SevenNet calculations at the SevenNet-l3i5 level supplied the density, formation energy and mean nearest-neighbour distance of the 20 crystals that contain lanthanum collected here. The mean atomic mass column is read off the formula, not computed in the runs.

```
crystal            structure  mean atomic mass (u)  density (g/cm³)  formation energy (eV/atom)  mean nearest-neighbour distance (Å)
LaLuY2O6                P3m1                  58.8            6.836                     −3.4729                                2.309
La4Y2O9                 C2/m                  58.5            6.154                     −3.4443                                2.339
La2ScAlO6             P4/mcc                  44.6            6.032                     −3.3739                                2.064
LaTaO4                Cmc2_1                  64.0            7.560                     −3.2449                                2.040
NaLaZr2O6              I-42m                  44.0            5.228                     −3.1114                                2.205
LaSc2AlO6               P3m1                  35.2            4.916                     −3.0271                                2.142
La2Si2O7              Cmc2_1                  40.5            5.773                     −3.0233                                1.856
Ba2LaNbO6              Fm-3m                  60.2            5.917                     −2.9594                                2.275
LaNbPb2O6              Fm-3m                  74.2            7.494                     −2.0719                                2.256
LaSc2S3                 Immm                  54.2            4.434                     −1.9459                                2.630
LaAgO3      cubic perovskite                  59.0            7.064                     −1.4721                                2.224
LaNO4               I4_1/amd                  36.2            4.783                     −1.4543                                1.569
LaAlS3      cubic perovskite                  52.4            4.237                     −1.4268                                2.535
La3AlO                 Pm-3m                  91.9            5.975                     −1.3621                                2.727
La2TiGaS6              Fm-3m                  58.8            4.593                     −1.3398                                2.564
LaRu3SiGe           P6_3/mmc                  90.5            8.602                     −0.5904                                2.620
La2MnCoGe2             P-4m2                  89.5            7.010                     −0.5693                                2.666
LaZn2                   Imma                  89.9            6.560                     −0.3769                                2.842
LaAg2                   Imma                 118.2            7.801                     −0.3145                                2.984
LaCu5                 P6/mmm                  76.1            7.975                     −0.1708                                2.614
```

LaAlS3 has the lowest density in the set, 4.237 g/cm³, while that of LaRu3SiGe is the highest, at 8.602 g/cm³. In most rows, density and mean atomic mass move together: a higher density usually comes with a higher mean atomic mass. LaTaO4 and La3AlO do not fit the pattern. The density of LaTaO4, 7.560 g/cm³, is higher than that of La3AlO, 5.975 g/cm³, but its mean atomic mass is lower: 64.0 u versus 91.9 u. Each atom of La3AlO occupies 25.55 Å³, each atom of LaTaO4 only 14.05 Å³. Since density equals mean atomic mass divided by volume per atom, this difference in volume is enough to make La3AlO the less dense crystal despite its heavier atoms. La2ScAlO6 and La2TiGaS6 break the pattern as well. At 6.032 g/cm³, La2ScAlO6 has the higher density of the two, compared with 4.593 g/cm³ for La2TiGaS6, and its mean atomic mass is nevertheless lower, at 44.6 u against 58.8 u. Although its atoms are heavier, La2TiGaS6 is less dense than La2ScAlO6. Its volume per atom of 21.25 Å³, against 12.27 Å³ for La2ScAlO6, accounts for this fully, since density is mean atomic mass over volume per atom. Averaged over the 3 crystals that contain sulfur, the density comes to 4.421 g/cm³. For the others it is 6.569 g/cm³. Compare La2ScAlO6 and La3AlO: nearly equal in density (6.032 g/cm³ and 5.975 g/cm³), they differ clearly in mean atomic mass (44.6 u and 91.9 u).